## Films that contain hafnium and their calculated surface energy and mean nearest-neighbour distance

We consider 9 films that contain hafnium. Their surface energy and mean nearest-neighbour distance, given in the table, are results of MACE-MPA-0 calculations carried out in MACE.

```
crystal          crystal structure    film  surface energy (J/m²)  mean nearest-neighbour distance (Å)
HfC(001)                 rock salt   7.0 Å                  1.989                               2.2952
HfTa2V2C5(010)                Imm2   8.8 Å                  1.777                               2.1172
HfGeO4(001)                 I4_1/a   7.9 Å                  0.893                               1.8507
LuZrHf2(11-20)               P-6m2   4.8 Å                  1.452                               3.0164
ZrHfO4(100)                   P2_1  15.3 Å                  1.388                               2.0698
Hf2Ti2NbC5(010)               Imm2   8.9 Å                  1.961                               2.1861
HfWN2(11-20)                 P-6m2   8.8 Å                  1.146                               2.1058
SrHfO3(100)                 I4/mcm  11.4 Å                  1.186                               2.1359
BaHfO2(11-20)                  R3m   5.6 Å                  0.056                               2.1009
```

Of the crystals in the table, LuZrHf2(11-20) has the largest mean nearest-neighbour distance, at 3.0164 Å, and HfGeO4(001) the smallest, at 1.8507 Å. A larger mean nearest-neighbour distance is generally accompanied by a higher surface energy in this table. Consider, as a counterexample, LuZrHf2(11-20) and Hf2Ti2NbC5(010). The mean nearest-neighbour distance is 3.0164 Å for LuZrHf2(11-20) and 2.1861 Å for Hf2Ti2NbC5(010), whereas the surface energy is 1.452 J/m² and 1.961 J/m², so the surface energy of LuZrHf2(11-20) is lower despite its larger mean nearest-neighbour distance. A further exception should be recorded. Of HfWN2(11-20) and ZrHfO4(100), it is HfWN2(11-20) that has the larger mean nearest-neighbour distance (2.1058 Å, compared with 2.0698 Å for ZrHfO4(100)). Nevertheless, its surface energy is lower, with 1.146 J/m² for HfWN2(11-20) and 1.388 J/m² for ZrHfO4(100). For HfWN2(11-20) and BaHfO2(11-20), the mean nearest-neighbour distances are nearly equal (2.1058 Å, 2.1009 Å), whereas the surface energies, 1.146 J/m² and 0.056 J/m², differ markedly.